Values of volume per atom and density for 15 crystals that contain indium are given below. They were calculated with VASP 6.6.1 at the PBE level. The mean atomic mass is not a calculated result. It follows from the formula.

```
crystal	structure	mean atomic mass (u)	volume per atom (Å³)	density (g/cm³)
Zn2InO	P-6m2	65.4	15.29	7.10
In2W	I4/mmm	137.8	20.11	11.38
NbIn2P3	P4mm	69.2	20.16	5.70
AlIn3Sb2N2	P3m1	80.4	20.75	6.43
InAs	P6/mmm	94.9	23.20	6.79
In3As	P4/mmm	104.8	26.24	6.63
AlIn2	fluorite	85.5	26.56	5.35
AlIn3Sb2N2	P-6m2	80.4	26.65	5.01
In4TeS	P4/mmm	103.2	31.53	5.43
ZnIn2Cl4	I4/mmm	62.4	32.37	3.20
In4Sb	Pm-3m	116.2	34.15	5.65
InTe4	Im-3m	125.0	34.70	5.98
In2Sb3	Pm-3m	119.0	36.30	5.44
InSb2As3	Fd-3m	97.2	36.58	4.41
InTe4	I4/mmm	125.0	40.51	5.13
```

The volume per atom ranges from 15.29 Å³ for Zn2InO to 40.51 Å³ for InTe4 (I4/mmm). The density and the volume per atom tend to move in opposite directions in this table. The tendency does not hold for InTe4 (Im-3m) and AlIn2. Here InTe4 (Im-3m) has the higher density, 5.98 g/cm³ against 5.35 g/cm³, but a larger volume per atom, 34.70 Å³ against 26.56 Å³. InTe4 (Im-3m) is denser than AlIn2 even though its volume per atom is larger. This is because its atoms are heavier on average, at 125.0 u against 85.5 u.